## Calculated values of density and lattice parameter a for crystals of space group Imm2 that contain nitrogen

The density and lattice parameter a of 8 crystals of space group Imm2 that contain nitrogen were computed at the LDA level with CP2K. The table below gives the results.

| crystal | density (g/cm³) | a (Å) |
|---|---|---|
| Sc2Al2GaN5 | 4.002 | 3.209 |
| AlIn2As2N | 5.642 | 3.778 |
| AlGa2N3 | 5.311 | 3.134 |
| InB7N8 | 3.142 | 2.605 |
| YScAlN3 | 5.033 | 3.115 |
| YSc2In2N5 | 6.555 | 3.251 |
| B3PN2 | 3.379 | 2.753 |
| Sc2AlIn2N5 | 6.282 | 3.128 |

Where the density was higher, the lattice parameter a was usually larger too. Sc2AlIn2N5 and Sc2Al2GaN5 went against this tendency. Sc2AlIn2N5 had the higher density (6.282 g/cm³ against 4.002 g/cm³), yet its lattice parameter a (3.128 Å) was smaller than that of Sc2Al2GaN5 (3.209 Å).